Point defects in crystals that contain nickel and their calculated change in volume per atom and distance to the site's neighbours

The following table summarises the change in volume per atom and distance to the site's neighbours obtained so far for 7 point defects in crystals that contain nickel. Every value comes from a calculation with PBEsol, run in the unnamed plane-wave code.

| crystal | crystal structure | defect | change in volume (%) | mean distance to neighbours (Å) |
|---|---|---|---|---|
| Co3Ni2Si10 | R-3m | 25% Au | 3.6 | 2.5892 |
| Co2NiSi6 | I4/mmm | Sn-doped, cell of 36 atoms | 2.2 | 2.4423 |
| FeCoNiPt | Pmmm | Ag-doped, cell of 32 atoms | 1.7 | 2.6525 |
| LaNiAuSn2 | Cmme | Bi-doped, cell of 30 atoms | 0.8 | 2.8152 |
| Ni2B | I4/mcm | N-doped, cell of 24 atoms | 0.4 | 2.1433 |
| TiNiBi2S6 | R3 | Pb-doped, cell of 40 atoms | −0.6 | 2.8649 |
| Ti3Ni13 | P-6m2 | 16.7% V | −0.7 | 2.4861 |

We see no clear relation between the distance to the site's neighbours and the change in volume per atom in this table. The distance to the site's neighbours ranges from 2.1433 Å for N-doped Ni2B up to 2.8649 Å for Pb-doped TiNiBi2S6.